For 14 crystals that contain tin, minimum direct gaps were computed with HSE06@PBE, using GPAW 26.7.0, and are collected below. For the structures, a prior PBEsol relaxation was used. Mean atomic mass comes from the chemical formula, not from the calculations.

\begin{tabular}{lrrr}
\hline
crystal & structure & mean atomic mass (u) & minimum direct gap (eV) \\
\hline
GeSn2N4 & R3m & 52 & 1.36 \\
Si5SnC6 & R3 & 28 & 3.57 \\
SiGeSn2O8 & Cmmm & 39 & 3.31 \\
SiGe2SnO8 & P3 & 35 & 4.81 \\
SnSiO4 & Imm2 & 35 & 4.62 \\
HfSnO4 & Imma & 60 & 4.06 \\
SnPbF4 & R-3m & 67 & 4.55 \\
Si3SnO8 & P3m1 & 28 & 5.12 \\
Ge4SnTe5 & Cm & 105 & 0.44 \\
CdSnTe2 & P-4m2 & 122 & 1.14 \\
NaSnP & P6\_3mc & 58 & 1.90 \\
K2SnBr6 & Fm-3m & 75 & 2.12 \\
SiGeSn2N4 & Pmc2\_1 & 49 & 1.70 \\
MgSnB2O6 & R-3 & 26 & 5.82 \\
\hline
\end{tabular}

MgSnB2O6 has the largest minimum direct gap of the set, 5.82 eV, while the smallest minimum direct gap is that of Ge4SnTe5, 0.44 eV. Sorting by mean atomic mass roughly reverses the order by minimum direct gap, with a higher mean atomic mass usually meaning a smaller minimum direct gap. Not every pair follows the tendency. The mean atomic mass of SnPbF4 is higher than that of SiGeSn2N4 (67 u versus 49 u), while its minimum direct gap of 4.55 eV is larger than the 1.70 eV of SiGeSn2N4. Also off the trend are K2SnBr6 and GeSn2N4. The mean atomic mass of K2SnBr6 is higher (75 u against 52 u), while its minimum direct gap is larger than that of GeSn2N4 (2.12 eV against 1.36 eV). Averaged over the 6 crystals that contain oxygen, the minimum direct gap is 4.62 eV. The remaining crystals average 2.10 eV.

Calculations of this type leave open whether all these crystals can be made, and a number of them exist only on paper.